**Mean nearest-neighbour distance, minimum direct gap and density of crystals that contain titanium, calculated values**

The table lists the mean nearest-neighbour distance, minimum direct gap and density of 14 crystals that contain titanium, calculated with r2SCAN+rVV10 in the unnamed plane-wave code. Unlike the other columns, the mean atomic mass is determined by the formula alone.

| crystal | structure | mean nearest-neighbour distance (Å) | minimum direct gap (eV) | mean atomic mass (u) | density (g/cm³) |
|---|---|---|---|---|---|
| Y2TiSiO7 | Cm | 1.80 | 4.969 | 33.25 | 4.0 |
| HfTi2GeS8 | Pmm2 | 2.37 | 0.558 | 50.28 | 3.9 |
| Zr3TiO8 | I4/mmm | 2.14 | 2.152 | 37.46 | 5.9 |
| La2TiPbO6 | R-3 | 2.10 | 2.365 | 62.89 | 7.1 |
| BaTiO3 | P4mm | 2.09 | 2.631 | 46.64 | 6.1 |
| Ba2HfTiO6 | P4/mmm | 2.17 | 2.350 | 59.70 | 7.3 |
| TiGeO3 | cubic perovskite | 2.08 | 2.434 | 33.70 | 4.9 |
| Mg4HfTiO8 | C2/m | 1.98 | 3.430 | 32.25 | 4.8 |
| Ba3HfTi2O9 | P4mm | 2.16 | 2.327 | 55.35 | 6.9 |
| ZrTi2Pb3O9 | P-3m1 | 2.09 | 2.574 | 63.50 | 8.2 |
| ZrTiS4 | P2_12_12 | 2.39 | 0.664 | 44.56 | 3.6 |
| BaCaTi2O6 | P4mm | 2.06 | 2.717 | 36.91 | 5.1 |
| BaSrTi2O6 | Pmm2 | 2.08 | 2.567 | 41.67 | 5.6 |
| ZrHf2TiS8 | P2/m | 2.50 | 0.865 | 62.71 | 4.8 |

- As a rule, though not without exception, the crystals with a larger minimum direct gap show a smaller mean nearest-neighbour distance.
- BaTiO3 and TiGeO3 run against this tendency. The minimum direct gap of BaTiO3 is larger (2.631 eV against 2.434 eV), yet its mean nearest-neighbour distance is larger (2.09 Å against 2.08 Å).
- The 3 crystals that contain sulfur have a mean minimum direct gap of 0.696 eV, compared with 2.774 eV for the rest.